Table of Fermi velocity and density of states near the Fermi level for crystals of space group P4/mmm

The following table covers 8 crystals of space group P4/mmm and gives their Fermi velocity and density of states near the Fermi level as calculated with PBE in Elk 10.4.9. These calculations use structures previously relaxed with PBEsol. The mean atomic mass column reflects the formula of each crystal, not a computed value.

\begin{tabular}{lrrr}
\hline
crystal & mean atomic mass (u) & mean Fermi velocity (×10⁵ m/s) & DOS within 0.2 eV of the Fermi level (states/eV per atom) \\
\hline
NaLiO2 & 15 & 1.2 & 2.03 \\
NiW & 121 & 4.0 & 0.91 \\
AgRh3 & 104 & 4.0 & 1.01 \\
Al2Mo & 50 & 4.3 & 0.49 \\
GaCuS2 & 49 & 7.0 & 0.37 \\
IrRu & 147 & 7.1 & 0.89 \\
GaCuSe2 & 73 & 7.5 & 0.40 \\
GaCuTe2 & 97 & 7.8 & 0.46 \\
\hline
\end{tabular}

In general, where the density of states near the Fermi level is higher, the Fermi velocity is lower. The trend fails for GaCuTe2 against GaCuS2: GaCuTe2 leads in density of states near the Fermi level (0.46 states/eV per atom against 0.37 states/eV per atom), but its Fermi velocity is higher (7.8 ×10⁵ m/s against 7.0 ×10⁵ m/s). At 2.03 states/eV per atom, the density of states near the Fermi level of NaLiO2 is the highest in the set. GaCuS2 has the lowest, 0.37 states/eV per atom.